### Table of films with (001) faces with electron affinity, ionisation energy and minimum direct gap

This table covers 7 films with (001) faces. For each crystal it gives the electron affinity, ionisation energy and minimum direct gap. The values come from calculations with PBE in VASP 6.6.1. These calculations start from structures relaxed with r2SCAN.

```
crystal         crystal structure             film  electron affinity (eV)  ionisation energy (eV)  minimum direct gap (eV)
Sc2TaNbO8(001)               Immm           10.3 Å                   4.937                    6.96                    2.025
LuVO4(001)                 I4_1/a           11.0 Å                   4.826                    7.37                    2.541
Si(001)                   diamond  6.8 Å, H-capped                   3.605                    5.29                    1.688
HfO2(001)                    Pbca           10.1 Å                   3.503                    7.24                    3.761
InI(001)                     Cmcm            7.0 Å                   3.354                    5.26                    2.018
YSc4N5(001)                  I4/m            9.1 Å                   3.184                    3.35                    0.167
ZrHfO4(001)               P-42_1m           12.9 Å                   2.079                    5.66                    3.608
```

The largest minimum direct gap in the table belongs to HfO2(001), at 3.761 eV. The smallest belongs to YSc4N5(001), at 0.167 eV. Crystals with a higher ionisation energy mostly have a larger minimum direct gap as well. The tendency does not hold for Sc2TaNbO8(001) and ZrHfO4(001). The ionisation energy of Sc2TaNbO8(001) is 6.96 eV, that of ZrHfO4(001) is 5.66 eV. The minimum direct gap of Sc2TaNbO8(001) is 2.025 eV, that of ZrHfO4(001) is 3.608 eV, so it is smaller for Sc2TaNbO8(001). Take the 4 crystals that contain oxygen. Their minimum direct gaps average 2.984 eV. The remaining crystals average 1.291 eV.